# Computed mean nearest-neighbour distance and density for crystals that contain nitrogen

We calculated the mean nearest-neighbour distance and density of 14 crystals that contain nitrogen. The method was PBEsol, and the runs were done in VASP 6.6.1. The mean atomic mass needs no calculation of this kind. You can read it off the formula.

| crystal | structure | mean nearest-neighbour distance (Å) | mean atomic mass (u) | density (g/cm³) |
|---|---|---|---|---|
| Ba6AgBiN2 | P-6m2 | 2.87 | 116.9 | 6.0 |
| GaIn4As4N | Imm2 | 2.47 | 84.3 | 5.8 |
| YIn7N8 | Cmmm | 2.31 | 62.8 | 8.2 |
| Hf3CN2 | P6_322 | 2.27 | 95.9 | 13.7 |
| Zr3N2 | R-3c | 2.25 | 60.3 | 7.1 |
| Sc4InN5 | I4/mmm | 2.22 | 36.5 | 5.3 |
| AlGa2InAs2N2 | Pmm2 | 2.15 | 57.4 | 5.5 |
| ZrRuN2 | C2/m | 2.14 | 55.1 | 8.8 |
| Ti2Nb3VN6 | P3m1 | 2.12 | 42.5 | 7.2 |
| Ga5InN6 | P2/m | 2.11 | 45.6 | 7.6 |
| Ta5MoC3N3 | Imm2 | 2.08 | 89.9 | 13.0 |
| Sc3Ga5N8 | I-4m2 | 1.98 | 37.2 | 5.0 |
| Al3Ga5N8 | P3m1 | 1.92 | 33.9 | 5.1 |
| CuAsN2 | P1 | 1.85 | 41.6 | 6.0 |

Now compare the mean nearest-neighbour distance with the mean atomic mass. Crystals whose mean nearest-neighbour distance is larger mostly have a higher mean atomic mass too. This is a tendency, not a strict rule. Not every pair follows this. For Sc4InN5, the mean nearest-neighbour distance is 2.22 Å, above the 2.08 Å of Ta5MoC3N3. But the mean atomic mass of Sc4InN5 is 36.5 u, which is lower than the 89.9 u of Ta5MoC3N3. The mean nearest-neighbour distance of Hf3CN2 is 2.27 Å. That of Zr3N2 is 2.25 Å, nearly the same. But their mean atomic mass values, 95.9 u and 60.3 u, are clearly apart.